**Notes on crystals with the wurtzite structure: band gaps**

The table below covers 8 crystals with the wurtzite structure. Its columns give the band gaps. None of these values was measured. They come from r2SCAN+rVV10 calculations in VASP. The geometry of each crystal was relaxed earlier, using PBE. Mean atomic mass comes straight from the chemical formula, not from the calculations.

| crystal | band gap (eV) | mean atomic mass (u) |
|---|---|---|
| SiC | 2.642 | 20 |
| GaN | 2.056 | 42 |
| GeC | 2.620 | 42 |
| SnC | 1.049 | 65 |
| InP | 0.919 | 73 |
| HfN | 0.000 | 96 |
| InSb | 0.000 | 118 |
| WAs | 0.000 | 129 |

Here is a group series: SiC 2.642 eV, GeC 2.620 eV, SnC 1.049 eV. Only one element is swapped, each time for the next one down. The band gap decreases at each step. In most cases a higher mean atomic mass goes with a smaller band gap. The mean band gap is 2.104 eV for the 3 crystals that contain carbon. It is 0.595 eV for all the others.